### Band gaps across crystals of space group P3m1, computed values

This report covers 8 crystals of space group P3m1. Their band gaps were obtained from G0W0@PBE calculations carried out with ABINIT. The crystal structures were relaxed beforehand with PBE, a different method from the one used for these values. Unlike the other columns, the mean atomic mass needs no calculation. It follows from the formula.

```
crystal    band gap (eV)  mean atomic mass (u)
Zn3Te2Se           1.047                  88.4
K2Sn2SbP           0.424                  78.1
GaAlAs2            1.090                  61.6
AlIn2P3            1.690                  58.3
Al2InAsP2          1.193                  50.9
YScO3              5.559                  36.4
ScGaN2             2.728                  35.7
GaBPN              1.334                  31.4
```

The largest band gap belongs to YScO3 (5.559 eV), the smallest band gap to K2Sn2SbP (0.424 eV). The mean atomic mass and the band gap broadly run against each other here. Where the mean atomic mass is higher, the band gap is mostly smaller. An example that breaks the trend is YScO3, which has a higher mean atomic mass than GaBPN (36.4 u and 31.4 u) but a band gap that is larger (5.559 eV and 1.334 eV). A similar mean atomic mass does not mean a similar band gap. YScO3 and ScGaN2 have 36.4 u and 35.7 u for the mean atomic mass, but 5.559 eV and 2.728 eV for the band gap.